### Change in volume per atom and distance to the site's neighbours of point defects in crystals that contain platinum

We report here the change in volume per atom and distance to the site's neighbours of 16 point defects in crystals that contain platinum, each calculated with MACE-MPA-0+D3(BJ) in MACE 0.3.16.

| crystal | crystal structure | defect | change in volume (%) | mean distance to neighbours (Å) |
|---|---|---|---|---|
| PtO2 | CdI2 type | Cl-doped, cell of 27 atoms | 4.28 | 2.32 |
| ZrPtSi | half-Heusler | Sb-doped, cell of 24 atoms | 1.70 | 2.69 |
| HfPt3Te4Se4 | P3m1 | I-doped, cell of 36 atoms | 0.75 | 2.69 |
| PtSnS4 | P3m1 | Bi-doped, cell of 36 atoms | 0.61 | 2.73 |
| PtSnSe2S2 | P3m1 | Sb-doped, cell of 24 atoms | 0.02 | 2.65 |
| PtSnSeS3 | P3m1 | As-doped, −0.8% biaxial strain in the (0001) plane, cell of 24 atoms | −0.28 | 2.68 |
| Pt2Sn3S10 | C2/m | As-doped, cell of 45 atoms | −0.32 | 2.67 |
| PtAs2 | Pa-3 | Ir-doped, cell of 24 atoms | −0.59 | 2.46 |
| HfPtSnSe6 | P3m1 | Bi-doped, cell of 36 atoms | −0.76 | 2.84 |
| PtSn2S6 | C2/m | P-doped, cell of 27 atoms | −0.84 | 2.49 |
| YPtSb | half-Heusler | Zr-doped, cell of 24 atoms | −1.01 | 2.70 |
| PtSnSe3S | Pm | 12.5% Al | −1.39 | 2.55 |
| ZrPtGe | half-Heusler | Co-doped, cell of 24 atoms | −1.81 | 2.54 |
| Cs4PdPtC4 | P-3m1 | 8.33% Ba | −2.57 | 3.71 |
| LiPt2S3 | R-3m | 25% Co | −3.00 | 2.19 |
| PtS2 | CdI2 type | Si-doped, cell of 27 atoms | −3.53 | 2.31 |

No clear relation between distance to the site's neighbours and change in volume per atom is apparent in this table.